For 10 elemental crystals, the density and volume per atom below were computed with RPBE+D3 using VASP 6.6.1.

```
crystal	density (g/cm³)	volume per atom (Å³)
C (P6_3/mmc)	3.49	5.7
Ge (P4_32_12)	5.56	21.7
B (Pmmn)	2.10	8.5
Ag (fcc)	9.95	18.0
Si (P6/mmm)	3.15	14.8
Ge (diamond)	5.07	23.8
Au (fcc)	18.05	18.1
Mg (hcp)	1.72	23.4
V (bcc)	6.55	12.9
Al (fcc)	2.78	16.1
```

At the extremes of volume per atom stand Ge (diamond) with 23.8 Å³ and C with 5.7 Å³. Sorting by volume per atom gives no clear order in density. Density = 1.6605 × mean atomic mass / volume per atom, with mass in u, volume in Å³ and density in g/cm³. With volume per atom 18.0 Å³ for Ag and 18.1 Å³ for Au, the two are close, yet their densities differ clearly: 9.95 g/cm³ against 18.05 g/cm³.